Listed below are transverse speed of sound, Grüneisen parameter and c-axis thermal expansion coefficient at 300 K of 9 crystals that contain sulfur. All values were calculated with PET-OMAD-S using UPET.

```
crystal    structure  transverse speed of sound (km/s)  Grüneisen parameter at 300 K  c-axis thermal expansion coefficient at 300 K (×10⁻⁶/K)
BeS         wurtzite                               5.1                          0.72                                                        7
ZnBeS2          P3m1                               3.6                          0.73                                                        6
Cd2SeS          P3m1                               1.7                          0.51                                                        4
Zn2CdTeS2       P3m1                               2.1                          0.58                                                        8
ZrSiS         P4/nmm                               4.1                          1.33                                                        5
NiS        NiAs type                               1.8                          2.99                                                       88
CdS        NiAs type                               1.6                          2.31                                                       28
CdS           P6_3mc                               1.8                          0.33                                                        4
PbSnS2          R-3m                               2.0                          2.87                                                       24
```

Broadly, c-axis thermal expansion coefficient at 300 K rises with Grüneisen parameter. The tendency fails for ZrSiS and Zn2CdTeS2: Grüneisen parameter 1.33 against 0.58, c-axis thermal expansion coefficient at 300 K 5 ×10⁻⁶/K against 8 ×10⁻⁶/K. The crystal with the larger Grüneisen parameter, ZrSiS, has the smaller c-axis thermal expansion coefficient at 300 K.